The table lists change in volume per atom and distance to the site's neighbours for 13 point defects in crystals that contain nitrogen. All values were calculated with PBE in GPAW.

```json
[
  {"crystal": "ZnSiN2", "crystal structure": "R3m", "defect": "25% B", "change in volume (%)": -5.5, "mean distance to neighbours (Å)": 1.44},
  {"crystal": "CdSiN2", "crystal structure": "R3m", "defect": "O-doped, cell of 28 atoms", "change in volume (%)": 0.5, "mean distance to neighbours (Å)": 1.61},
  {"crystal": "Al2PN", "crystal structure": "R3m", "defect": "12.5% Si", "change in volume (%)": -1.5, "mean distance to neighbours (Å)": 1.84},
  {"crystal": "Si3Ge3N8", "crystal structure": "C2", "defect": "6.25% O", "change in volume (%)": 1.8, "mean distance to neighbours (Å)": 1.95},
  {"crystal": "AlN", "crystal structure": "wurtzite", "defect": "C-doped, cell of 36 atoms", "change in volume (%)": 1.0, "mean distance to neighbours (Å)": 1.97},
  {"crystal": "ScAl5N6", "crystal structure": "R3", "defect": "O-doped, cell of 24 atoms", "change in volume (%)": 1.5, "mean distance to neighbours (Å)": 2.04},
  {"crystal": "Si2N2O", "crystal structure": "Cmc2_1", "defect": "8.33% Bi", "change in volume (%)": 4.6, "mean distance to neighbours (Å)": 2.16},
  {"crystal": "ZrTi2N3", "crystal structure": "Immm", "defect": "Hf-doped, cell of 30 atoms", "change in volume (%)": -0.1, "mean distance to neighbours (Å)": 2.20},
  {"crystal": "Zr3CN2", "crystal structure": "P-3m1", "defect": "16.7% Ta", "change in volume (%)": -2.0, "mean distance to neighbours (Å)": 2.22},
  {"crystal": "TiN", "crystal structure": "rock salt", "defect": "25% S", "change in volume (%)": 15.0, "mean distance to neighbours (Å)": 2.23},
  {"crystal": "Si2GeN4", "crystal structure": "I-42d", "defect": "Se-doped, cell of 28 atoms", "change in volume (%)": 6.2, "mean distance to neighbours (Å)": 2.31},
  {"crystal": "Ge5SnN8", "crystal structure": "R-3m", "defect": "S-doped, cell of 28 atoms", "change in volume (%)": 5.4, "mean distance to neighbours (Å)": 2.35},
  {"crystal": "TaMoN2", "crystal structure": "P-3m1", "defect": "12.5% P", "change in volume (%)": 6.7, "mean distance to neighbours (Å)": 2.36}
]
```

The change in volume per atom ranges from -5.5 % for ZnSiN2 with 25% B to 15.0 % for TiN with 25% S. In this table, a larger change in volume per atom tends to go with a larger distance to the site's neighbours. The tendency has exceptions. Compare Si3Ge3N8 with 6.25% O with Zr3CN2 with 16.7% Ta. The change in volume per atom is 1.8 % for Si3Ge3N8 with 6.25% O and -2.0 % for Zr3CN2 with 16.7% Ta, so it is larger for Si3Ge3N8 with 6.25% O. The distance to the site's neighbours is 1.95 Å for Si3Ge3N8 with 6.25% O and 2.22 Å for Zr3CN2 with 16.7% Ta, which is smaller for Si3Ge3N8 with 6.25% O.